Using MACE 0.3.16, the mean nearest-neighbour distance, maximum zone-centre phonon frequency without LO shift and minimum optical phonon frequency of 19 crystals that contain oxygen were calculated with MACE-MPA-0. The results are tabulated below.

| crystal | structure | mean nearest-neighbour distance (Å) | max. phonon at Γ, no LO shift (cm⁻¹) | min. optical phonon at Γ (cm⁻¹) |
|---|---|---|---|---|
| AgP2HO6 | R32 | 1.7727 | 1187 | −1158.1 |
| MgZnO2 | Pmn2_1 | 1.9887 | 519 | 108.5 |
| Y2GaInO6 | R3 | 2.1028 | 584 | 131.3 |
| BaPbO2 | P4/mmm | 2.6897 | 255 | −260.6 |
| ScSb5O12 | R-3m | 2.0222 | 776 | −169.2 |
| HfTi2MoO8 | C2/m | 1.9999 | 734 | −148.3 |
| LiAl4Ag3O8 | C2 | 1.8923 | 823 | 30.3 |
| Hf3NbO8 | Pmm2 | 2.0382 | 694 | 58.2 |
| InCuO | P4_322 | 2.0223 | 499 | 21.4 |
| Si3GeO8 | Immm | 1.7892 | 896 | 214.6 |
| SrLu2SnO6 | R32 | 2.0856 | 662 | −176.8 |
| Co2Cu3O5 | R-3m | 2.1160 | 419 | −161.5 |
| LiBiO3 | R-3 | 2.1258 | 558 | 82.0 |
| NbIrRu2O8 | Imm2 | 1.9926 | 694 | 83.2 |
| SnSiO4 | P321 | 1.7577 | 1126 | −86.2 |
| InAgSi2O6 | I-42m | 1.9410 | 779 | −180.2 |
| TaVMoO8 | Cm | 1.8212 | 899 | −160.5 |
| La2ScGaO6 | P2_1/c | 2.1086 | 632 | 87.0 |
| Y2TiNiO6 | P4/mmm | 2.0481 | 738 | −149.6 |

Crystals with a larger mean nearest-neighbour distance mostly have a lower maximum zone-centre phonon frequency without LO shift. Not all crystals follow this pattern. For Y2TiNiO6, the mean nearest-neighbour distance is 2.0481 Å and thus larger than the 1.9887 Å of MgZnO2, while the maximum zone-centre phonon frequency without LO shift of Y2TiNiO6 (738 cm⁻¹) is higher than that of MgZnO2 (519 cm⁻¹). Another exception is found for La2ScGaO6 and InCuO. Although La2ScGaO6 has the larger mean nearest-neighbour distance (2.1086 Å against 2.0223 Å), its maximum zone-centre phonon frequency without LO shift of 632 cm⁻¹ is higher than that of InCuO (499 cm⁻¹). The 3 crystals that contain silicon have a mean maximum zone-centre phonon frequency without LO shift of 934 cm⁻¹, against 667 cm⁻¹ for the remaining crystals. In the phonon table, negative frequencies are used to denote imaginary modes. Their presence indicates that the structure is not stable in this form.